Calculated volume per atom, density and formation energy of crystals of space group I4/mmm

The following 12 crystals of space group I4/mmm were calculated with PET-MAD-S 1.6, using UPET. For each crystal the table shows the volume per atom, density and formation energy.

| crystal | volume per atom (Å³) | density (g/cm³) | formation energy (eV/atom) |
|---|---|---|---|
| Ru2W | 14.411 | 14.825 | 0.1305 |
| Cu2Rh | 12.349 | 10.309 | 0.0735 |
| InCd2 | 23.921 | 7.859 | 0.0333 |
| In2AgAu11Sn2 | 18.857 | 15.089 | -0.0338 |
| ZnAg3Pt4 | 15.715 | 15.444 | -0.1164 |
| Sn5Te3S2 | 29.602 | 5.837 | -0.2947 |
| TlCu2Se2 | 21.223 | 7.659 | -0.3156 |
| Nb4SiCN2 | 12.538 | 7.280 | -0.5751 |
| Ta3Nb2C5 | 11.183 | 11.711 | -0.7202 |
| La2Sb | 32.825 | 6.738 | -1.0617 |
| Lu2Sc2As3P | 21.214 | 6.806 | -1.6697 |
| Mg3Br4F2 | 25.373 | 3.131 | -2.3103 |

Looking at the formation energy column, the largest value is 0.1305 eV/atom for Ru2W and the smallest is -2.3103 eV/atom for Mg3Br4F2. Crystals with a higher formation energy mostly have a higher density as well, though this is a tendency and not a strict rule. The trend does not hold for Cu2Rh and ZnAg3Pt4. The formation energy is 0.0735 eV/atom for Cu2Rh and -0.1164 eV/atom for ZnAg3Pt4, while the density is 10.309 g/cm³ and 15.444 g/cm³ respectively, so the density of Cu2Rh is lower.